### Table of crystals that contain silicon with their maximum zone-centre phonon frequency without LO shift, density, minimum optical phonon frequency and mean nearest-neighbour distance

The table below lists the maximum zone-centre phonon frequency without LO shift, density, minimum optical phonon frequency and mean nearest-neighbour distance of 10 crystals that contain silicon, all calculated with PET-OMat-S in UPET.

| crystal | max. phonon at Γ, no LO shift (cm⁻¹) | density (g/cm³) | min. optical phonon at Γ (cm⁻¹) | mean nearest-neighbour distance (Å) |
|---|---|---|---|---|
| Hf2SiN4 (Cc) | 867.7 | 8.8 | 69.28 | 1.8835 |
| Si3Ge4Pb (P3m1) | 447.2 | 4.9 | 33.47 | 2.4698 |
| Si5Sn3 (Cmm2) | 418.2 | 4.0 | 55.33 | 2.4937 |
| SrTi2Si2 (P4mm) | 408.5 | 2.9 | 80.50 | 2.6146 |
| Pt8Si7Ge (Pm) | 402.9 | 12.3 | -33.57 | 2.4358 |
| Zr2NbRu3Si3 (Amm2) | 395.2 | 7.8 | 90.79 | 2.5649 |
| HfNb2Si6 (C222) | 381.5 | 6.5 | 108.79 | 2.5989 |
| Zr2HfTaSi4 (Pmm2) | 372.0 | 7.7 | -52.15 | 2.6819 |
| PrNi2Si2 (I4/mmm) | 336.9 | 6.5 | 117.05 | 2.4970 |
| Zr2SiGeTe8 (Pmmm) | 258.0 | 5.6 | -77.04 | 2.8240 |

Going up in mean nearest-neighbour distance, the maximum zone-centre phonon frequency without LO shift mostly goes down: a larger mean nearest-neighbour distance tends to come with a lower maximum zone-centre phonon frequency without LO shift. It doesn't hold for SrTi2Si2 and PrNi2Si2. With 2.6146 Å against 2.4970 Å, SrTi2Si2 has the larger mean nearest-neighbour distance of the two, yet its maximum zone-centre phonon frequency without LO shift (408.5 cm⁻¹) is higher than that of PrNi2Si2 (336.9 cm⁻¹).

The maximum zone-centre phonon frequency without LO shift ranges from 258.0 cm⁻¹ for Zr2SiGeTe8 up to 867.7 cm⁻¹ for Hf2SiN4. For the 3 crystals that contain hafnium, the mean maximum zone-centre phonon frequency without LO shift is 540.4 cm⁻¹. For all the others it is 381.0 cm⁻¹. The phonon frequencies are listed as usual, with imaginary ones given as negative numbers. A negative value therefore means the structure isn't stable in this form. One caveat: these calculations say nothing about whether every crystal here can be made, and some are purely hypothetical.